Calculated maximum atomic spin moment, density and formation energy of crystals of three elements

This table collects our LDA results for the maximum atomic spin moment, density and formation energy of 7 crystals of three elements. We run all calculations in the unnamed plane-wave code.

```
crystal   structure  max. spin moment of an atom (μB)  density (g/cm³)  formation energy (eV/atom)
Fe7CuC2      P4/mmm                              2.95             7.99                       0.150
Co4Ni3Cu       Pmmm                              1.62             9.72                       0.065
MnFe5Se6      P-3m1                              2.45             8.22                      -0.194
MnAlCo2     Heusler                              2.50             7.70                      -0.330
Sc2AlCo      P4/mmm                              0.00             4.51                      -0.458
CuRhF8         Imm2                              0.76             4.62                      -1.463
V2Mn2O7        C2/m                              3.52             4.24                      -2.244
```

In most cases, a higher density goes with a higher formation energy. The tendency does not hold for Co4Ni3Cu and Fe7CuC2. Although Co4Ni3Cu has the higher density of the two, 9.72 g/cm³ against 7.99 g/cm³, its formation energy of 0.065 eV/atom is lower than the 0.150 eV/atom of Fe7CuC2. Of all entries, Co4Ni3Cu shows the highest density (9.72 g/cm³) and V2Mn2O7 the lowest density (4.24 g/cm³).